### Computed gap between filled and empty levels, maximum shift of a host atom, defect formation energy and outward shift of the neighbours of point defects in crystals that contain tungsten

For each of 13 point defects in crystals that contain tungsten, the table gives the gap between filled and empty levels, maximum shift of a host atom, defect formation energy and outward shift of the neighbours as calculated with PBE+D3(BJ) in GPAW 26.7.0.

| crystal | crystal structure | defect | gap between filled and empty levels (eV) | max. shift of a host atom (Å) | defect formation energy (eV) | mean outward shift of neighbours (Å) |
|---|---|---|---|---|---|---|
| WSeS | P-3m1 | Se vacancy, cell of 23 atoms | 0.248 | 0.1 | 3.0 | −0.07 |
| WMoSe4 | P-3m1 | Se-on-Mo antisite, cell of 36 atoms | 0.000 | 0.2 | 4.9 | 0.15 |
| WMoTeSe3 | P3m1 | Mo vacancy (next to 3 Se and 3 Te), cell of 35 atoms | 0.000 | 0.2 | 4.0 | −0.06 |
| WMoSe2S2 | P3m1 | Se vacancy (site 4 of 4), cell of 35 atoms | 0.034 | 0.0 | 2.9 | −0.03 |
| WMoTe2S2 | P-6m2 | Te vacancy, −0.75% biaxial strain in the (0001) plane, cell of 23 atoms | 0.000 | 0.1 | 1.9 | −0.09 |
| WMo3S8 | Pmm2 | W-on-Mo antisite (site 1 of 3), cell of 24 atoms | 0.772 | 0.0 | 0.2 | 0.00 |
| WMoO4 | P-6m2 | O vacancy (next to 3 W), cell of 23 atoms | 0.157 | 0.0 | 4.7 | −0.02 |
| W2SeS3 | P3m1 | W vacancy (next to 6 S), cell of 23 atoms | 0.000 | 0.1 | 6.4 | 0.01 |
| W2Mo2Se3S5 | Pm | Mo-on-W antisite (next to 4 S and 2 Se), cell of 24 atoms | 0.764 | 0.0 | −0.2 | 0.00 |
| WMo3Te2Se6 | P3m1 | Te vacancy (site 2 of 2), cell of 35 atoms | 0.070 | 0.1 | 2.3 | −0.05 |
| W4Te3S5 | Pm | S vacancy (site 1 of 5), cell of 23 atoms | 0.000 | 0.0 | 4.0 | −0.03 |
| WMoS4 | R3m | W-on-Mo antisite, cell of 24 atoms | 0.814 | 0.0 | 0.1 | 0.00 |
| W3MoSe6S2 | Pm | W vacancy (site 1 of 3), cell of 23 atoms | 0.000 | 0.5 | 5.0 | −0.01 |

At the top of the outward shift of the neighbours range is the Se-on-Mo antisite in WMoSe4 with 0.15 Å, and at the bottom is the Te vacancy in WMoTe2S2 with −0.09 Å. Knowing the outward shift of the neighbours of a crystal in this set says little about its defect formation energy. For the crystals that contain tellurium, 4 in all, the mean outward shift of the neighbours comes to −0.06 Å, against 0.00 Å for the remaining ones. Defect energies are for atoms exchanged with the pure elements, and the defects are neutral.